The table below lists the volume per atom and effective hole mass of 6 crystals that contain silver, all calculated with vdW-DF-C09 in SIESTA.

```
crystal,structure,volume per atom (Å³),hole mass (mₑ)
Ag2PbS2,P-3m1,21.54,1.04
AgGaS2,I-42d,21.55,0.38
ZnAg2GeTe2Se2,P1,26.59,0.17
ScAgBr4,P2/m,27.42,0.94
K4AgAuSb2,C2/m,31.68,1.58
LiIn2AgTe4,I-4,33.40,0.25
```

The effective hole mass ranges from 0.17 mₑ for ZnAg2GeTe2Se2 up to 1.58 mₑ for K4AgAuSb2. In this table I can't see any clear relation between effective hole mass and volume per atom.